## Change in volume per atom and distance to the site's neighbours of point defects in crystals that contain tungsten

The table lists change in volume per atom and distance to the site's neighbours for 12 point defects in crystals that contain tungsten. All values were calculated with rev-vdW-DF2 in VASP 6.6.1.

\begin{tabular}{lrrrr}
\hline
crystal & crystal structure & defect & change in volume (\%) & mean distance to neighbours (Å) \\
\hline
VWS4 & P-6m2 & Fe-doped, cell of 24 atoms & -1.290 & 2.2953 \\
WMoSe2S2 & P-6m2 & 11.1\% Fe & -0.299 & 2.3209 \\
W4Te3Se5 & P3m1 & 20\% P & -1.399 & 2.4097 \\
WMoSe4 & P-6m2 & As-doped, cell of 24 atoms & -0.885 & 2.5381 \\
WSeS & P3m1 & 25\% As & -1.168 & 2.6152 \\
TiWTe4 & P-6m2 & Br-doped, cell of 24 atoms & -1.184 & 2.6340 \\
WMoTe3S & P-3m1 & Sb-doped, cell of 36 atoms & -0.448 & 2.7799 \\
NbWTe2Se2 & P-6m2 & 25\% Ta & 1.014 & 2.7912 \\
W4Te3Se2S3 & Pm & 25\% Sb & 2.576 & 2.8514 \\
TaW3Te2S6 & P3m1 & 25\% Sb & -0.844 & 2.8781 \\
WMo3Te4Se4 & P-6m2 & 25\% Bi & 2.714 & 2.9569 \\
ZrWTe2Se2 & P3m1 & Sb-doped, cell of 24 atoms & 0.504 & 2.9717 \\
\hline
\end{tabular}

Of all crystals in the table, Sb-doped ZrWTe2Se2 has the largest distance to the site's neighbours, with 2.9717 Å. Fe-doped VWS4 has the smallest, with 2.2953 Å. Sorting by distance to the site's neighbours gives a rough picture of the change in volume per atom. Crystals with a larger distance to the site's neighbours mostly also have a larger change in volume per atom. The tendency does not hold for every pair. For Br-doped TiWTe4, the distance to the site's neighbours is larger than for WMoSe2S2 with 11.1% Fe (2.6340 Å and 2.3209 Å), but the change in volume per atom is smaller (−1.184 % and −0.299 %). Consider the 8 crystals that contain tellurium. Their distance to the site's neighbours averages 2.7841 Å. The remaining crystals average 2.4424 Å. WMo3Te4Se4 with 25% Bi and Sb-doped ZrWTe2Se2 have nearly the same distance to the site's neighbours, 2.9569 Å and 2.9717 Å. Their change in volume per atom differs clearly, with 2.714 % for WMo3Te4Se4 with 25% Bi and 0.504 % for Sb-doped ZrWTe2Se2.